Mean nearest-neighbour distance, density and formation energy of crystals that contain sulfur

We calculated the mean nearest-neighbour distance, density and formation energy of 8 crystals that contain sulfur with LDA in VASP 6.6.1. The results are collected in the table below. The mean atomic mass follows from the chemical formula alone, so it is not a calculated result.

<table>
<tr><th>crystal</th><th>mean nearest-neighbour distance (Å)</th><th>density (g/cm³)</th><th>formation energy (eV/atom)</th><th>mean atomic mass (u)</th></tr>
<tr><td>WSnSeS3 (P3m1)</td><td>2.507</td><td>6.74</td><td>−0.450</td><td>79.62</td></tr>
<tr><td>BaS (zinc blende)</td><td>2.975</td><td>3.47</td><td>−1.932</td><td>84.70</td></tr>
<tr><td>Ge2Se3S (P3m1)</td><td>2.510</td><td>5.47</td><td>−0.185</td><td>69.04</td></tr>
<tr><td>Na2S (antifluorite)</td><td>2.762</td><td>2.00</td><td>−1.158</td><td>26.01</td></tr>
<tr><td>NbSeS (P-6m2)</td><td>2.521</td><td>5.72</td><td>−1.024</td><td>67.98</td></tr>
<tr><td>LiY3Te2S3 (P-62m)</td><td>2.507</td><td>3.16</td><td>−1.320</td><td>69.45</td></tr>
<tr><td>Zn5CdS6 (P3m1)</td><td>2.311</td><td>4.48</td><td>−0.838</td><td>52.64</td></tr>
<tr><td>PtSnSe2S2 (Pm)</td><td>2.461</td><td>7.22</td><td>−0.461</td><td>89.31</td></tr>
</table>

The formation energy is highest for Ge2Se3S, at −0.185 eV/atom, and lowest for BaS, at −1.932 eV/atom. As a rule of thumb for this table, the higher the formation energy, the higher the density. Not every pair of crystals follows it. The tendency does not hold for Ge2Se3S and PtSnSe2S2. For Ge2Se3S, the formation energy is −0.185 eV/atom and the density is 5.47 g/cm³. For PtSnSe2S2, they are −0.461 eV/atom and 7.22 g/cm³. So Ge2Se3S has the higher formation energy but the lower density. These calculations say nothing about whether every crystal listed can actually be made. Some are known only from calculations.